We ran PET-OMat-S calculations in UPET on 12 crystals that contain platinum, and what you see in the table are the resulting Young's modulus, transverse speed of sound and density. Keep in mind that the mean atomic mass comes from the formula, not from the calculations.

```json
[
  {"crystal": "Cs2PtCl6 (Fm-3m)", "Young's modulus (GPa)": 17.0, "transverse speed of sound (km/s)": 1.340, "density (g/cm³)": 3.78, "mean atomic mass (u)": 74.84},
  {"crystal": "Na2Pt (P6_3/mmc)", "Young's modulus (GPa)": 28.5, "transverse speed of sound (km/s)": 1.315, "density (g/cm³)": 6.16, "mean atomic mass (u)": 80.35},
  {"crystal": "LiAg3Pt2H4 (C2)", "Young's modulus (GPa)": 50.2, "transverse speed of sound (km/s)": 1.326, "density (g/cm³)": 10.24, "mean atomic mass (u)": 72.47},
  {"crystal": "AgAu2Pt3 (C2)", "Young's modulus (GPa)": 103.0, "transverse speed of sound (km/s)": 1.425, "density (g/cm³)": 18.09, "mean atomic mass (u)": 181.17},
  {"crystal": "Ti4PdPt3Ge4 (P-43m)", "Young's modulus (GPa)": 148.9, "transverse speed of sound (km/s)": 2.475, "density (g/cm³)": 9.11, "mean atomic mass (u)": 97.80},
  {"crystal": "GaPt9Sn2 (P-3m1)", "Young's modulus (GPa)": 153.3, "transverse speed of sound (km/s)": 1.785, "density (g/cm³)": 17.55, "mean atomic mass (u)": 171.91},
  {"crystal": "Pd3PtSi4 (Cmc2_1)", "Young's modulus (GPa)": 153.3, "transverse speed of sound (km/s)": 2.589, "density (g/cm³)": 8.59, "mean atomic mass (u)": 78.34},
  {"crystal": "Ti4NiPt3Si4 (P-43m)", "Young's modulus (GPa)": 195.9, "transverse speed of sound (km/s)": 3.078, "density (g/cm³)": 7.98, "mean atomic mass (u)": 78.98},
  {"crystal": "Ta8Ni3Pt (I4/m)", "Young's modulus (GPa)": 210.2, "transverse speed of sound (km/s)": 2.250, "density (g/cm³)": 15.55, "mean atomic mass (u)": 151.56},
  {"crystal": "MnFe4Ni3Pt2 (P4mm)", "Young's modulus (GPa)": 227.0, "transverse speed of sound (km/s)": 2.783, "density (g/cm³)": 11.33, "mean atomic mass (u)": 84.46},
  {"crystal": "Co3Ni2Pt (I4_1/amd)", "Young's modulus (GPa)": 237.3, "transverse speed of sound (km/s)": 2.848, "density (g/cm³)": 11.56, "mean atomic mass (u)": 81.54},
  {"crystal": "Pt4W (I4/m)", "Young's modulus (GPa)": 257.6, "transverse speed of sound (km/s)": 2.162, "density (g/cm³)": 20.62, "mean atomic mass (u)": 192.83}
]
```

The Young's modulus spans from 17.0 GPa for Cs2PtCl6 up to 257.6 GPa for Pt4W. Now compare Young's modulus with transverse speed of sound: crystals with a higher Young's modulus mostly have a higher transverse speed of sound too.

Not every crystal fits, though. Pt4W has a Young's modulus of 257.6 GPa against 195.9 GPa for Ti4NiPt3Si4, but its transverse speed of sound, at 2.162 km/s, is lower than the 3.078 km/s of Ti4NiPt3Si4. Another case of the same kind is Ta8Ni3Pt next to Pd3PtSi4. Here Ta8Ni3Pt sits at 210.2 GPa in Young's modulus and Pd3PtSi4 at 153.3 GPa, so Ta8Ni3Pt is the one whose Young's modulus is higher. Even so, Ta8Ni3Pt has a transverse speed of sound of 2.250 km/s, which is lower than the 2.589 km/s of Pd3PtSi4. Take the 4 crystals that contain nickel. Their mean Young's modulus is 217.6 GPa. For the remaining crystals it's 114.0 GPa.